# Calculated substitution energy and gap between filled and empty levels across calcium-doped crystals

Below are 10 calcium-doped crystals. For each one the table gives the substitution energy and gap between filled and empty levels, as calculated with PBEsol in the unnamed code.

```
crystal       crystal structure                      defect  substitution energy (eV)  gap between filled and empty levels (eV)
ZrO2                     P2_1/c  Ca-doped, cell of 24 atoms                     6.542                                      0.13
LaAlO3                     R-3c  Ca-doped, cell of 40 atoms                     3.494                                      0.00
Y3Al2GaIn2N8                 Cm  Ca-doped, cell of 32 atoms                     2.225                                      0.00
Ga2O3                      C2/m  Ca-doped, cell of 30 atoms                     0.891                                      0.00
MgO2                       Pa-3  Ca-doped, cell of 48 atoms                    -0.323                                      3.89
MgSnAsP              I2_12_12_1  Ca-doped, cell of 40 atoms                    -0.388                                      0.87
LiNbO3                      R3c  Ca-doped, cell of 40 atoms                    -0.942                                      0.00
Cu2ZnSnS4                   I-4  Ca-doped, cell of 32 atoms                    -1.872                                      0.00
ScTlS2                 P6_3/mmc  Ca-doped, cell of 32 atoms                    -2.051                                      0.00
CdS                   rock salt  Ca-doped, cell of 32 atoms                    -3.263                                      0.10
```

For substitution energy, the extremes are Ca-doped ZrO2 (6.542 eV), with the highest value, and Ca-doped CdS (-3.263 eV), with the lowest value. For these crystals, gap between filled and empty levels and substitution energy do not follow each other in any clear way. Of the crystals listed, 3 contain sulfur. Their mean substitution energy is -2.395 eV, while the others have a mean of 1.643 eV. The defects here carry no charge. Energies are given for atoms exchanged with the pure elements.